The table lists the minimum direct gap and effective electron mass of 20 crystals of four elements, as calculated with WC in SIESTA. Prior to these calculations, all structures were relaxed with PBEsol.

```
crystal       structure  minimum direct gap (eV)  electron mass (mₑ)
Al2Ga3Sb3As2       Imm2                    0.327                0.04
AlGa2As2P            C2                    1.342                0.10
Ga2CdGeN4           I-4                    0.951                0.13
Al2Ga2SbAs3        Fmm2                    0.753                0.13
CaSn2PbO6          Pmm2                    1.895                0.24
Ba3ZrSn2O9       P4/mmm                    1.664                0.24
ZrSnPb2O6        P4/mmm                    2.315                0.28
Si3Ge2SnN8           C2                    2.482                0.32
ZnBe3Se2S2          R3m                    2.990                0.36
BaGe3SnO9         P-6c2                    3.005                0.39
SrSn2PbO6         I-42m                    1.831                0.44
Li16Ta2P8O          R-3                    1.896                0.51
AlGaCu2O4         P-3m1                    2.124                0.52
NaLaTi2O6        P4/mmm                    2.148                0.59
Ca2TiSnO6        P4/mmm                    2.475                0.62
LaIn2SbO6         P-3m1                    2.239                0.65
SrHf2SnO6          Pmm2                    2.998                0.70
LaYNb2O8             C2                    3.639                1.23
LaIn2PO6          P-3m1                    1.900                1.34
LuScSi2O7            C2                    4.817                1.96
```

The largest minimum direct gap in the table is found for LuScSi2O7 (4.817 eV), the smallest for Al2Ga3Sb3As2 (0.327 eV). Crystals with a larger minimum direct gap tend to have a larger effective electron mass as well. Against the trend, a larger minimum direct gap is found for BaGe3SnO9 than for LaIn2PO6 (3.005 eV and 1.900 eV), whereas the effective electron mass of BaGe3SnO9 is smaller: 0.39 mₑ, compared with 1.34 mₑ. For CaSn2PbO6 and LaIn2PO6, the minimum direct gaps of 1.895 eV and 1.900 eV are close, whereas the effective electron masses, 0.24 mₑ and 1.34 mₑ, are not. For the 3 entries that contain arsenic, the mean minimum direct gap comes to 0.807 eV. The other entries give a mean of 2.433 eV.